**Point defects in crystals that contain selenium: defect formation energy and outward shift of the neighbours**

The table below lists the defect formation energy and outward shift of the neighbours of 9 point defects in crystals that contain selenium, all calculated at the MACE-MPA-0+D3(BJ) level with MACE 0.3.16.

| crystal | crystal structure | defect | defect formation energy (eV) | mean outward shift of neighbours (Å) |
|---|---|---|---|---|
| ZrSeS | Imma | Se vacancy, cell of 23 atoms | 2.245 | 0.3 |
| HfSnSe4 | P-3m1 | Se vacancy (next to 3 Hf), cell of 23 atoms | 3.394 | 0.2 |
| Ti2Sn3Se4S6 | P3m1 | Se-on-S antisite (site 4 of 6), cell of 45 atoms | 0.261 | 0.1 |
| Ga8Se5S3 | P3m1 | Se-on-S antisite (site 1 of 3), cell of 48 atoms | 0.176 | 0.1 |
| NaBiTeSe | R3m | Bi-on-Te antisite, cell of 28 atoms | 1.242 | 0.0 |
| PtSnSe2S2 | P3m1 | Se-on-Sn antisite, cell of 24 atoms | 2.295 | 0.0 |
| WMoSe4 | P-6m2 | Se vacancy (next to 3 W), −1.6% biaxial strain in the (0001) plane, cell of 23 atoms | 2.703 | −0.1 |
| Mo4Se7S | Cm | Mo vacancy (site 4 of 4), cell of 23 atoms | 3.916 | −0.1 |
| MoSe2 | – | Mo vacancy, sheet, cell of 35 atoms | 1.837 | −0.2 |

The defect formation energy does not appear to follow the outward shift of the neighbours in any consistent way here. Averaged over the 3 crystals that contain molybdenum, the outward shift of the neighbours is −0.1 Å, compared with 0.1 Å for the others. No crystal in the table exceeds the Se vacancy in ZrSeS in outward shift of the neighbours (0.3 Å), and none falls below the Mo vacancy in MoSe2 (−0.2 Å).

The defects are neutral, and their energies refer to atoms exchanged with the pure elements.